The table below lists the degree of spin polarisation near the Fermi level and transverse speed of sound of 6 crystals that contain iron, calculated with PBEsol in VASP 6.6.1.

```
crystal	structure	degree of spin polarisation (%)	transverse speed of sound (km/s)
SrFeO2	P4/mmm	100	3.77
FePd3	Cu3Au type	48	2.66
FeO	rock salt	100	2.77
FePbO2	P4/mmm	88	2.48
FeCo3	Cu3Au type	61	3.27
Mn2FeNi	P4/mmm	28	3.16
```

SrFeO2 came out with the highest transverse speed of sound, 3.77 km/s, while FePbO2 had the lowest transverse speed of sound, 2.48 km/s. No clear trend linked the degree of spin polarisation near the Fermi level to the transverse speed of sound in this set of crystals.